Each of the 7 films with (11-20) faces in the table was calculated with PBE+D3(BJ) in SIESTA, and the columns give the resulting minimum direct gap, surface energy and ionisation energy.

| crystal | crystal structure | film | minimum direct gap (eV) | surface energy (J/m²) | ionisation energy (eV) |
|---|---|---|---|---|---|
| AlInBiSb(11-20) | R3m | 4.6 Å | 1.291 | 0.5 | 4.49 |
| HgCdTe2(11-20) | R3m | 6.9 Å | 1.337 | 0.4 | 4.93 |
| Al2PN(11-20) | R3m | 6.9 Å | 1.464 | 0.9 | 5.14 |
| KCaCO3F(11-20) | P-6m2 | 5.1 Å | 4.414 | 0.7 | 5.46 |
| CdZnS2(11-20) | R3m | 6.0 Å | 2.206 | 0.6 | 5.94 |
| Cd2SeS(11-20) | P3m1 | 6.4 Å | 2.014 | 0.5 | 5.96 |
| ZnHgSeS(11-20) | P3m1 | 4.1 Å | 2.378 | 0.4 | 6.10 |

The minimum direct gap ranges from 1.291 eV for AlInBiSb(11-20) to 4.414 eV for KCaCO3F(11-20). Crystals with a higher ionisation energy mostly have a larger minimum direct gap as well, though not without exception. Compare Cd2SeS(11-20) and KCaCO3F(11-20): the ionisation energy is 5.96 eV for Cd2SeS(11-20) and 5.46 eV for KCaCO3F(11-20), yet the minimum direct gap of Cd2SeS(11-20), 2.014 eV, is smaller than that of KCaCO3F(11-20), 4.414 eV.